Listed below are the bulk modulus, shear modulus, mean nearest-neighbour distance and Debye temperature of 12 crystals of space group Amm2 that contain oxygen. All values were calculated with MACE-MPA-0 using MACE.

| crystal | bulk modulus (GPa) | shear modulus (GPa) | mean nearest-neighbour distance (Å) | elastic Debye temperature (K) |
|---|---|---|---|---|
| Sr2ZrTiO6 | 122.87 | 47 | 2.115 | 427.99 |
| KScSn2O6 | 117.96 | 60 | 2.111 | 480.20 |
| SrCaRu2O6 | 150.72 | 67 | 2.110 | 490.95 |
| CaZn2CdO4 | 92.62 | 20 | 2.057 | 282.84 |
| Mg2ZnCdO4 | 93.87 | 28 | 2.007 | 351.90 |
| Mg3CdO4 | 89.84 | 31 | 2.006 | 400.98 |
| SrTi2PbO6 | 67.66 | 41 | 1.995 | 364.72 |
| SrTi2SnO6 | 69.94 | 43 | 1.983 | 413.80 |
| ZrNbGe2O6 | 80.44 | 25 | 1.957 | 311.27 |
| La2TiFeO6 | 44.99 | 14 | 1.955 | 236.60 |
| IrMoO5 | 151.16 | 49 | 1.911 | 389.07 |
| MnFeS2O8 | 61.34 | 29 | 1.590 | 419.58 |

A tendency is seen for the bulk modulus to be higher in crystals whose shear modulus is higher. SrTi2PbO6 does not follow this tendency. Compared with CaZn2CdO4, it has the higher shear modulus (41 GPa against 20 GPa), but the lower bulk modulus (67.66 GPa against 92.62 GPa). A bulk modulus of 151.16 GPa is calculated for IrMoO5, the highest value in the table. The lowest, 44.99 GPa, belongs to La2TiFeO6.